The mean nearest-neighbour distance and formation energy of crystals of space group Pm

The table below holds 7 crystals of space group Pm. Its columns give the mean nearest-neighbour distance and formation energy. The values come from calculations with PBEsol in VASP 6.6.1. The mean atomic mass is not a calculated result. It follows directly from the formula.

| crystal | mean nearest-neighbour distance (Å) | mean atomic mass (u) | formation energy (eV/atom) |
|---|---|---|---|
| PdPt2RuSi2Ge2 | 2.427 | 100 | −0.5987 |
| Pb6Te2Se3S | 3.049 | 147 | −0.4751 |
| Si2SnCO8 | 1.618 | 26 | −1.6591 |
| AlIn5As5P | 2.560 | 84 | −0.2252 |
| Ta2NbPN2 | 2.139 | 86 | −0.9805 |
| BiSbP2O8 | 1.642 | 43 | −2.0095 |
| SiGe4Sn2Pb | 2.545 | 95 | 0.1572 |

Of all crystals in the table, SiGe4Sn2Pb has the highest formation energy, at 0.1572 eV/atom. The lowest formation energy belongs to BiSbP2O8, at −2.0095 eV/atom. The mean nearest-neighbour distance and the formation energy tend to go together. A larger mean nearest-neighbour distance mostly comes with a higher formation energy. Pb6Te2Se3S and SiGe4Sn2Pb do not fit the tendency. Pb6Te2Se3S has a larger mean nearest-neighbour distance (3.049 Å, against 2.545 Å for SiGe4Sn2Pb). Its formation energy is lower all the same (−0.4751 eV/atom, against 0.1572 eV/atom).